Here are 8 crystals of space group Fm-3m that contain tungsten, each with its mean nearest-neighbour distance, Young's modulus and bulk modulus as calculated with PET-MAD-S 1.6 in UPET.

```
crystal	mean nearest-neighbour distance (Å)	Young's modulus (GPa)	bulk modulus (GPa)
Cs2WCl6	2.66	19.22	12.9
K2AgWI6	3.04	20.40	24.3
K2AgWCl6	2.68	26.97	32.0
Ba2ZnWS6	2.60	78.11	74.3
Ta3W	2.83	117.76	162.3
Ba2MgWO6	2.14	205.22	128.4
NbW3	2.77	260.02	202.1
TaW3	2.77	275.94	211.6
```

The highest bulk modulus belongs to TaW3 (211.6 GPa), the lowest bulk modulus to Cs2WCl6 (12.9 GPa). Ordering the crystals by rising Young's modulus puts them roughly in order of rising bulk modulus too. Ba2MgWO6 and Ta3W are an exception. Ba2MgWO6 has a higher Young's modulus than Ta3W (205.22 GPa and 117.76 GPa), but a lower bulk modulus (128.4 GPa and 162.3 GPa).